Below you will find 16 crystals of space group Pm-3m. Their mean nearest-neighbour distance and density of states near the Fermi level were calculated with WC, and SIESTA was the program used.

```
crystal,mean nearest-neighbour distance (Å),DOS within 0.2 eV of the Fermi level (states/eV per atom)
LaSc3N,2.50,1.290
Ti3AlGe,2.51,0.947
AlFe3C,2.02,0.882
Ti3AlSi,2.47,0.819
Co3SnC,2.07,0.805
YGa6,2.57,0.635
Ti3AlC,2.25,0.585
Sn,3.05,0.563
Bi,3.23,0.561
Sb,3.08,0.478
Ge,2.70,0.464
HfNb3N4,2.21,0.462
HfTi3N4,2.15,0.423
Zr3HfN4,2.28,0.320
HfIn3N4,2.35,0.259
YB6,1.82,0.122
```

It is worth checking whether density of states near the Fermi level and mean nearest-neighbour distance are related. For these crystals, no clear link can be seen. Looking down the column, LaSc3N has the highest density of states near the Fermi level in the table (1.290 states/eV per atom), while YB6 has the lowest (0.122 states/eV per atom).